Calculated density of states near the Fermi level and work function of films that contain copper

We report here the density of states near the Fermi level and work function of 17 films that contain copper, as calculated at the PBE level in VASP.

| crystal | crystal structure | film | DOS within 0.2 eV of the Fermi level (states/eV per atom) | work function (eV) |
|---|---|---|---|---|
| CoNi2CuSi4(110) | – | 9 Å, Cu at the surface | 0.30 | 4.629 |
| Cu3Au3Pb2Sb4(10-10) | – | 11 Å, Pb at the surface | 0.31 | 3.827 |
| Al4Cu3(100) | C2/m | 17.4 Å | 0.35 | 4.276 |
| Cu2AuPdSn2(100) | I4mm | 8.0 Å | 0.37 | 4.506 |
| CuAu(11-20) | WC type | 5.7 Å | 0.37 | 4.891 |
| Al2Cu(101) | I4/mcm | 3.8 Å | 0.51 | 4.435 |
| Al2CuAg2(010) | Immm | 3.9 Å | 0.54 | 4.073 |
| TiNiCu(110) | I4mm | 11.1 Å | 0.65 | 4.511 |
| CuAs2(100) | Pnnm | 4.7 Å | 0.70 | 4.894 |
| Ni2CuSn(100) | Ama2 | 6.5 Å | 0.71 | 4.624 |
| Ti3Ta3Cu2Ru4(10-10) | P-3m1 | 11.4 Å | 0.72 | 3.909 |
| ScInCu2(110) | Heusler | 4.5 Å | 0.75 | 4.065 |
| CuW(110) | P4/mmm | 11.2 Å | 0.84 | 4.401 |
| CuPt(10-10) | R-3m | 6.3 Å | 0.85 | 5.148 |
| NiCuTe2(10-10) | – | 7 Å, Te at the surface | 0.85 | 4.695 |
| NiCu3Pt(001) | – | 13 Å, Pt at the surface | 0.91 | 5.309 |
| TaCu(11-20) | WC type | 8.4 Å | 0.96 | 3.804 |

At 0.96 states/eV per atom, the density of states near the Fermi level of TaCu(11-20) is the highest in the set. The lowest value, 0.30 states/eV per atom, belongs to CoNi2CuSi4(110). For the crystals in the table, the work function and the density of states near the Fermi level appear to be unrelated. Cu3Au3Pb2Sb4(10-10) and TaCu(11-20) are almost indistinguishable in work function (3.827 eV against 3.804 eV), yet their density of states near the Fermi level differs substantially, being 0.31 states/eV per atom for Cu3Au3Pb2Sb4(10-10) and 0.96 states/eV per atom for TaCu(11-20).